The 10 crystals that contain gallium in the table are listed with their effective hole mass, effective electron mass and band gap. These were obtained from calculations with PBE in CP2K. Before these calculations, the structures were relaxed with r2SCAN. The mean atomic mass requires no calculation beyond the formula.

```
crystal         structure  mean atomic mass (u)  hole mass (mₑ)  electron mass (mₑ)  band gap (eV)
Al3Ga3Sb4As2           Cm                    77             0.1               0.100          0.427
AlGaSb4N6              Cm                    56             1.8               1.042          0.991
AlGaIn6S8            Amm2                    65             0.6               0.440          0.738
Al3Ga4As7              Cm                    63             0.1               0.067          1.043
GaB2PN2              P3m1                    25             0.4               0.333          0.848
AlGaBN3              P3m1                    25             0.6               0.407          2.897
YGaBN3               P3m1                    35             0.6               0.223          1.622
YScGaN3                Pm                    41             0.6               0.381          0.996
Y3Ga4N7              C2/m                    46             0.6               0.213          1.560
Al7Ga2InSb6As4         Pm                    74             0.1               0.064          0.353
```

The effective electron mass and the effective hole mass tend to rise together. An exception: GaB2PN2, with a larger effective electron mass than Y3Ga4N7 (0.333 mₑ against 0.213 mₑ), has an effective hole mass of 0.4 mₑ, which is smaller than the 0.6 mₑ of Y3Ga4N7. For the 3 crystals that contain arsenic, the effective electron mass averages 0.077 mₑ, compared with 0.434 mₑ for all others. In the table, AlGaSb4N6 has the largest effective electron mass, at 1.042 mₑ, and Al7Ga2InSb6As4 has the smallest effective electron mass, at 0.064 mₑ.